Computed ionisation energy, minimum direct gap and electron affinity across films that contain tin

The table lists the ionisation energy, minimum direct gap and electron affinity of 9 films that contain tin, calculated with revPBE in GPAW 26.7.0. The crystal structures were relaxed beforehand with a different method, PBEsol.

\begin{tabular}{lrrrrr}
\hline
crystal & crystal structure & film & ionisation energy (eV) & minimum direct gap (eV) & electron affinity (eV) \\
\hline
Ge3Sn3Te3SeS2(010) & Cm & 6.2 Å & 4.3 & 0.60 & 3.69 \\
Si3GeSn2(100) & Imm2 & 8.2 Å, H-capped & 4.5 & 0.95 & 3.50 \\
Ba2SnO4(001) & I4/mmm & 19.9 Å & 3.6 & 2.52 & 1.12 \\
Na2CdSnSe4(010) & C2/m & 9.9 Å & 4.7 & 0.56 & 4.19 \\
WSnTe2S2(110) & Imm2 & 5.4 Å & 5.0 & 0.59 & 4.46 \\
SnTe(001) & rock salt & 9.4 Å & 3.9 & 0.36 & 3.59 \\
ZnSnTeC(11-20) & R3m & 3.8 Å & 4.9 & 1.50 & 3.57 \\
CsRbSnF6(11-20) & P3m1 & 12.4 Å & 7.7 & 4.99 & 2.73 \\
Si2GeSn(11-20) & R3m & 4.1 Å, H-capped & 4.9 & 2.12 & 2.81 \\
\hline
\end{tabular}

Of all entries, WSnTe2S2(110) has the largest electron affinity, 4.46 eV, and Ba2SnO4(001) the smallest, 1.12 eV. Most crystals with a larger minimum direct gap show a smaller electron affinity, although the pattern is not strict. WSnTe2S2(110) has a larger minimum direct gap than SnTe(001) (0.59 eV against 0.36 eV), yet its electron affinity is larger: 4.46 eV against 3.59 eV. A mean electron affinity of 3.83 eV holds for the 4 crystals that contain tellurium, and a mean of 2.87 eV for all others.